## Electron affinity, ionisation energy and minimum direct gap for a set of films that contain palladium

Below are 9 films that contain palladium. Their electron affinity, ionisation energy and minimum direct gap come from r2SCAN calculations run in GPAW 26.7.0.

```
crystal         crystal structure    film  electron affinity (eV)  ionisation energy (eV)  minimum direct gap (eV)
Rb2PdC2(11-20)              P-3m1  10.7 Å                    0.95                     2.3                    1.451
Ba2PdO3(001)                 Immm  19.8 Å                    2.05                     2.4                    0.689
Na2PdC2(11-20)              P-3m1   8.9 Å                    2.91                     3.8                    0.854
Sr2PdO3(010)                 Immm   7.9 Å                    2.99                     3.4                    0.398
PdPtAs4(001)               P2_1/c   6.0 Å                    4.84                     5.1                    0.474
PdP2(100)                    C2/c   5.9 Å                    4.90                     5.1                    0.291
Rb2PdCl6(111)               Fm-3m  17.1 Å                    5.46                     7.0                    1.573
Cs2PdI6(100)               I4/mmm  13.8 Å                    5.46                     6.2                    0.712
PdAs2O6(11-20)              P-31m   4.9 Å                    5.60                     7.6                    2.011
```

- Sorting by electron affinity roughly sorts by ionisation energy as well, in the same direction.
- This does not hold for Sr2PdO3(010) against Na2PdC2(11-20). With 2.99 eV its electron affinity is larger than the 2.91 eV of Na2PdC2(11-20), but its ionisation energy is lower: 3.4 eV compared with 3.8 eV.
- Of the crystals in the table, PdAs2O6(11-20) has the highest ionisation energy, 7.6 eV, and Rb2PdC2(11-20) the lowest, 2.3 eV.